### Crystals that contain copper: volume per atom, bulk modulus and shear modulus

Calculations with EAM, carried out in LAMMPS, yielded the volume per atom, bulk modulus and shear modulus of the 17 crystals that contain copper shown in the table.

```
crystal       structure  volume per atom (Å³)  bulk modulus (GPa)  shear modulus (GPa)
CoCu2Ag            Cmmm                  13.3               123.0                31.21
Ni2Cu3             Immm                  11.6               150.9                61.06
Cu2AgPt              P2                  13.6               132.5                44.89
Co3Cu        Cu3Au type                  11.3               166.9                61.88
Co2CuAg             R3m                  13.1               138.1                41.81
Cu5Ag3           I4/mmm                  14.0               142.8                48.69
Cu3Pd2             R-3m                  13.3               151.6                37.36
AlCu7Ag8           P3m1                  15.1               110.6                32.15
NiCuAgPd             Cm                  14.0               138.9                36.02
Fe4NiCu2Pt         Amm2                  11.7               138.7                41.54
TiTaCu           P4/nmm                  16.2               106.5                39.94
Co2CuPt            P2/m                  11.9               181.0                53.64
Co5Cu3             R-3m                  11.4               157.8                62.24
Co3NiCu5Pt         P4mm                  11.7               152.2                59.57
NiCu7Ag2Pt2        Pmmm                  12.9               107.4                33.21
CoCu2Pt2            R3m                  12.6               176.8                49.78
Ti4CoNiCu2       P2_1/m                  14.5               115.5                35.80
```

A general tendency is observed for the shear modulus to fall as the volume per atom rises. The tendency is not followed by TiTaCu and CoCu2Ag. Although the volume per atom of TiTaCu is larger (16.2 Å³ against 13.3 Å³), its shear modulus is higher than that of CoCu2Ag (39.94 GPa against 31.21 GPa). Ni2Cu3 and Fe4NiCu2Pt are nearly alike in volume per atom (11.6 Å³ and 11.7 Å³) yet differ clearly in shear modulus (61.06 GPa and 41.54 GPa).